Density of states near the Fermi level and maximum atomic spin moment across films that contain manganese

For 6 films that contain manganese I calculated the density of states near the Fermi level and maximum atomic spin moment with PBEsol, using FLEUR, and collected the results below. The crystal structures were relaxed with PBE beforehand.

\begin{tabular}{lrrrr}
\hline
crystal & crystal structure & film & DOS within 0.2 eV of the Fermi level (states/eV per atom) & max. spin moment of an atom (μB) \\
\hline
Mn2AlGa(101) & – & 9 Å, Al at the surface & 0.75 & 3.0 \\
MnNi(110) & CsCl type & 8.3 Å & 0.63 & 3.6 \\
MnBi(10-10) & NiAs type & 14.9 Å & 0.49 & 3.7 \\
MnZn3(111) & Cu3Au type & 4.4 Å & 0.56 & 3.4 \\
MnGa(110) & P4/mmm & 15.3 Å & 0.60 & 3.2 \\
MnNi3Pt(100) & – & 8 Å, Mn at the surface & 1.20 & 3.8 \\
\hline
\end{tabular}

Of all the crystals here, Mn2AlGa(101) has the smallest maximum atomic spin moment, 3.0 μB, and MnNi3Pt(100) the largest, 3.8 μB. Within this table, knowing the density of states near the Fermi level doesn't help much in guessing the maximum atomic spin moment.